The following table contains calculated values of the elastic constant C11, Young's modulus and elastic constant C13 for 17 crystals of space group I-4. The calculations were carried out in UPET with PET-OMAD-S.

| crystal | C11 (GPa) | Young's modulus (GPa) | C13 (GPa) |
|---|---|---|---|
| GeSnSe4 | 24 | 22.3 | 16.9 |
| SiSnS4 | 35 | 29.7 | 19.2 |
| AlPSe4 | 34 | 30.1 | 20.9 |
| ZnHgSiS4 | 73 | 57.0 | 25.6 |
| ZnGaInSe4 | 57 | 54.4 | 26.2 |
| HgAl2Se4 | 52 | 49.4 | 29.8 |
| ZnGa2S4 | 69 | 75.4 | 35.3 |
| AlIn4SbAs4 | 80 | 64.4 | 42.2 |
| Cd2SiGeAs4 | 90 | 74.4 | 48.3 |
| Zn4TeSe2S | 84 | 71.8 | 49.3 |
| AlGaAg2Se4 | 74 | 39.1 | 50.2 |
| GaCu2BTe4 | 91 | 77.2 | 50.7 |
| CuAgHgSiSe4 | 79 | 53.4 | 52.0 |
| AlIn4P5 | 103 | 82.6 | 54.3 |
| CuAgHgSnS4 | 77 | 44.1 | 57.8 |
| HfCuAgHgS4 | 84 | 41.8 | 61.5 |
| ScAl2InN4 | 222 | 173.4 | 136.8 |

Crystals with a higher elastic constant C11 mostly have a higher elastic constant C13 as well. Cd2SiGeAs4 and CuAgHgSnS4 run against this tendency. Although Cd2SiGeAs4 has the higher elastic constant C11 (90 GPa, compared with 77 GPa for CuAgHgSnS4), its elastic constant C13 of 48.3 GPa is lower than the 57.8 GPa of CuAgHgSnS4. Similarly, the tendency is not reproduced in the comparison of AlIn4SbAs4 with AlGaAg2Se4. Of the two, AlIn4SbAs4 has the higher elastic constant C11 (80 GPa, compared with 74 GPa for AlGaAg2Se4), while its elastic constant C13 (42.2 GPa) is lower than that of AlGaAg2Se4 (50.2 GPa).

It cannot be concluded from these calculations that all of the crystals listed can be made, since some exist only on paper.